### Results for crystals of space group I4/mmm, minimum optical phonon frequency, maximum zone-centre phonon frequency without LO shift and density

For 13 crystals of space group I4/mmm I computed the minimum optical phonon frequency, maximum zone-centre phonon frequency without LO shift and density with SevenNet-0 in SevenNet, and the results are collected in the table below. The mean atomic mass given in the table is derived from the formula alone.

| crystal | min. optical phonon at Γ (cm⁻¹) | max. phonon at Γ, no LO shift (cm⁻¹) | mean atomic mass (u) | density (g/cm³) |
|---|---|---|---|---|
| AlAu2 | 47 | 168.3 | 140.3 | 13.77 |
| Co2NiPt | 122 | 208.1 | 92.9 | 12.66 |
| Fe2NiPt | 119 | 214.3 | 91.4 | 12.11 |
| Zr2Pb3O7 | -115 | 680.8 | 76.3 | 8.09 |
| HgPb2F6 | -101 | 384.1 | 81.0 | 8.02 |
| Nd2PdO4 | -192 | 706.6 | 65.6 | 7.47 |
| ScGa2Ni2 | 63 | 275.5 | 60.4 | 6.55 |
| ZrCo2Si2 | 133 | 452.3 | 53.1 | 6.48 |
| Ti3Cu2 | 130 | 225.6 | 54.1 | 5.95 |
| TiAl2Ni | -93 | 258.3 | 40.1 | 4.69 |
| Na5In3O4 | -90 | 379.0 | 43.6 | 4.07 |
| Ca2NbO4 | -88 | 627.4 | 33.9 | 4.03 |
| MnAl4Ni | -65 | 332.3 | 36.9 | 3.98 |

Of all the entries, AlAu2 shows the highest density (13.77 g/cm³) and MnAl4Ni the lowest (3.98 g/cm³). On the whole, a higher density goes along with a higher mean atomic mass in this set. This does not hold for Zr2Pb3O7 and HgPb2F6: the density of Zr2Pb3O7 is higher (8.09 g/cm³ compared with 8.02 g/cm³), but its mean atomic mass is lower, 76.3 u against 81.0 u. Where the phonon frequencies in this table come out negative, they stand for imaginary modes. That tells you the structure is not stable in this form.